# Crystals of space group I-42d, calculated mean nearest-neighbour distance and density

Below are mean nearest-neighbour distance and density of 20 crystals of space group I-42d. We calculated them with SevenNet 0.13.0 at the SevenNet-l3i5+D3(BJ) level. The mean atomic mass is not a calculated result. It follows from the formula.

| crystal | mean nearest-neighbour distance (Å) | density (g/cm³) | mean atomic mass (u) |
|---|---|---|---|
| SnO2 | 1.968 | 3.765 | 50.2 |
| LiGaS2 | 2.307 | 3.014 | 35.2 |
| AlAgS2 | 2.326 | 3.952 | 49.7 |
| ZnGeP2 | 2.336 | 4.205 | 50.0 |
| CuInS2 | 2.339 | 4.818 | 60.6 |
| AlCuSe2 | 2.401 | 4.836 | 62.1 |
| GaCuSe2 | 2.405 | 5.572 | 72.8 |
| SnS2 | 2.419 | 3.768 | 60.9 |
| MgSiAs2 | 2.421 | 3.630 | 50.6 |
| CdSiAs2 | 2.433 | 5.056 | 72.6 |
| LiGaSe2 | 2.439 | 4.279 | 58.7 |
| InCuSe2 | 2.464 | 5.719 | 84.1 |
| GaAgSe2 | 2.482 | 5.625 | 83.9 |
| CdGeAs2 | 2.500 | 5.497 | 83.7 |
| AlInAs2 | 2.510 | 4.726 | 72.9 |
| SnSe2 | 2.567 | 4.978 | 92.2 |
| MgCdSe2 | 2.586 | 4.479 | 73.7 |
| CdSnAs2 | 2.636 | 5.585 | 95.2 |
| GaAgTe2 | 2.669 | 5.951 | 108.2 |
| SnTe2 | 2.805 | 5.841 | 124.6 |

On the whole, the mean atomic mass is higher in crystals whose mean nearest-neighbour distance is larger. Compare LiGaSe2 (mean nearest-neighbour distance 2.439 Å, mean atomic mass 58.7 u) with GaCuSe2 (mean nearest-neighbour distance 2.405 Å, mean atomic mass 72.8 u). Here the crystal with the larger mean nearest-neighbour distance has the lower mean atomic mass. Along SnO2 1.968 Å, SnS2 2.419 Å, SnSe2 2.567 Å, SnTe2 2.805 Å, every step down the group gives a higher value of mean nearest-neighbour distance.